**Computed work function and surface energy across films with (311) faces**

The table lists the work function and surface energy of 8 films with (311) faces, calculated with PBE in VASP.

| crystal | crystal structure | film | work function (eV) | surface energy (J/m²) |
|---|---|---|---|---|
| In(311) | fcc | 10.1 Å | 3.84 | 0.34 |
| NiAs2(311) | fluorite | 8.8 Å | 4.54 | 0.79 |
| Au(311) | fcc | 12.5 Å | 5.03 | 0.86 |
| Ni(311) | fcc | 9.5 Å | 4.67 | 2.27 |
| Co(311) | fcc | 13.8 Å | 4.45 | 2.53 |
| V(311) | bcc | 6.8 Å | 3.80 | 2.64 |
| Ru(311) | fcc | 4.6 Å | 4.66 | 2.87 |
| W(311) | bcc | 5.8 Å | 4.08 | 3.72 |

The data give no sign of a clear connection between surface energy and work function. The work function ranges from 3.80 eV for V(311) to 5.03 eV for Au(311).